Films that contain nitrogen compared by electron affinity and ionisation energy

For 9 films that contain nitrogen we computed the electron affinity and ionisation energy at the LDA level in Quantum ESPRESSO 7.5. The results are given in the following table. The crystal structures used here had been relaxed beforehand with PBEsol.

```
crystal         crystal structure                     film  electron affinity (eV)  ionisation energy (eV)
YN(001)                         –   15 Å, Y at the surface                     3.5                    3.55
Ge3N4(0001)                P6_3/m                    7.7 Å                     5.4                    6.25
ScN(110)                rock salt                   12.7 Å                     3.6                    3.60
Ga2PN(100)                 Pmn2_1                    7.0 Å                     4.0                    5.83
Ga3As2N(10-10)                  –   10 Å, N at the surface                     5.0                    5.07
In2AsN(110)                     –    9 Å, N at the surface                     5.0                    5.09
Y2ScN3(001)                     –  15 Å, Sc at the surface                     4.6                    4.59
AlGa2N3(010)                 Immm                    8.3 Å                     4.0                    4.87
LaY2N3(001)                     –  15 Å, La at the surface                     2.2                    2.32
```

- Of all the crystals listed, Ge3N4(0001) has the highest ionisation energy at 6.25 eV, while LaY2N3(001) has the lowest at 2.32 eV.
- The ionisation energy and the electron affinity mostly move together here. A crystal with a higher ionisation energy usually also has a larger electron affinity.
- The trend does not hold for Ga2PN(100) and Ga3As2N(10-10). The ionisation energy is 5.83 eV for Ga2PN(100) and 5.07 eV for Ga3As2N(10-10), while the electron affinity is 4.0 eV for Ga2PN(100), which is smaller than the 5.0 eV of Ga3As2N(10-10).